## Crystals of space group P3m1 that contain sulfur: calculated effective electron mass, band gap and effective hole mass

For 17 crystals of space group P3m1 that contain sulfur, we calculated the effective electron mass, band gap and effective hole mass with r2SCAN, using GPAW 26.7.0, and the results are collected in the table below. The mean atomic mass in the table is not a calculated result, but follows directly from the chemical formula.

| crystal | electron mass (mₑ) | band gap (eV) | mean atomic mass (u) | hole mass (mₑ) |
|---|---|---|---|---|
| HgPb3S4 | 0.219 | 1.092 | 118.8 | 0.69 |
| Zn4CdS5 | 0.234 | 1.933 | 53.4 | 0.68 |
| ZnPbSeS | 0.717 | 0.777 | 95.9 | 0.67 |
| Zn5Cd3S8 | 0.213 | 1.681 | 57.5 | 0.64 |
| Be3Cd3SeS5 | 0.270 | 2.104 | 50.3 | 0.61 |
| Zn5HgS6 | 0.201 | 1.431 | 60.0 | 0.60 |
| Zn3BeS4 | 0.232 | 3.213 | 41.7 | 0.53 |
| Mg8TeSe3S4 | 0.265 | 1.946 | 42.9 | 0.49 |
| ScAgS2 | 0.929 | 1.842 | 54.2 | 0.48 |
| HgPtS2 | 0.347 | 0.536 | 114.9 | 0.46 |
| Zn8Se3S5 | 0.172 | 2.029 | 57.5 | 0.46 |
| Be2Hg2SeS3 | 0.156 | 0.821 | 74.3 | 0.41 |
| Zn2Cd4Se3S3 | 0.135 | 1.216 | 76.1 | 0.38 |
| Zn3Cd3TeS5 | 0.157 | 0.671 | 68.4 | 0.32 |
| Cd8TeSe4S3 | 0.114 | 1.157 | 89.9 | 0.31 |
| Cd5HgSe3S3 | 0.100 | 0.781 | 91.3 | 0.27 |
| Cd8Te3Se4S | 0.098 | 0.818 | 101.9 | 0.27 |

- There is a broad tendency for the effective electron mass to be larger in crystals whose effective hole mass is larger.
- The trend does not hold for HgPb3S4 and ScAgS2. Although the effective hole mass of HgPb3S4, 0.69 mₑ, is larger than that of ScAgS2, 0.48 mₑ, its effective electron mass is smaller, at 0.219 mₑ against 0.929 mₑ.
- With an almost equal effective hole mass, 0.68 mₑ for Zn4CdS5 and 0.67 mₑ for ZnPbSeS, the two crystals still differ clearly in their effective electron mass: 0.234 mₑ against 0.717 mₑ.